**Films with (100) faces: minimum direct gap and ionisation energy**

The following table gives the minimum direct gap and ionisation energy of 7 films with (100) faces. The values are results of PBE calculations carried out in Quantum ESPRESSO. Before these calculations, all structures were relaxed with r2SCAN.

```
crystal,crystal structure,film,minimum direct gap (eV),ionisation energy (eV)
Pb4TeSeS2(100),C2/m,21.1 Å,0.771,5.093
In2O3(100),C2/m,11.6 Å,0.784,6.302
ZrSiGe2O8(100),Cmmm,9.3 Å,1.098,6.832
ZrSeO(100),P4/nmm,7.3 Å,1.186,5.091
AlInP2(100),Pmn2_1,8.0 Å,2.104,5.641
NaNO2(100),Imm2,8.9 Å,2.408,5.412
SiO2(100),P4_12_12,10.1 Å,2.522,6.743
```

The minimum direct gap ranges from 0.771 eV for Pb4TeSeS2(100) to 2.522 eV for SiO2(100). Ordering the crystals by ionisation energy does not bring the minimum direct gap into any recognisable order.